Calculated transverse speed of sound, elastic constant C12, lattice parameter a and elastic constant C11 for crystals of the Cu3Au type that contain palladium

Here are the transverse speed of sound, elastic constant C12, lattice parameter a and elastic constant C11 for 9 crystals of the Cu3Au type that contain palladium. All values were calculated with PBEsol, using the unnamed code.

```
crystal  transverse speed of sound (km/s)  C12 (GPa)  a (Å)  C11 (GPa)
Ni3Pd                                3.12      177.1  3.587     303.06
PdRu3                                3.77      218.1  3.788     490.74
NiPd3                                2.46      176.6  3.792     262.44
FePd3                                2.67      167.3  3.827     265.04
PdIr3                                2.83      254.5  3.840     502.70
MnPd3                                2.57      152.2  3.854     236.77
PdPt3                                1.92      236.4  3.904     334.48
Au3Pd                                1.31      169.4  4.028     203.97
Cd3Pd                                1.70       93.5  4.161     122.39
```

The transverse speed of sound and the lattice parameter a mostly move in opposite directions here: when the transverse speed of sound is higher, the lattice parameter a tends to be smaller. PdIr3 and NiPd3 go against this. The transverse speed of sound of PdIr3 is higher (2.83 km/s against 2.46 km/s), but its lattice parameter a is larger than that of NiPd3 (3.840 Å against 3.792 Å). The smallest lattice parameter a belongs to Ni3Pd, at 3.587 Å. The largest belongs to Cd3Pd, at 4.161 Å.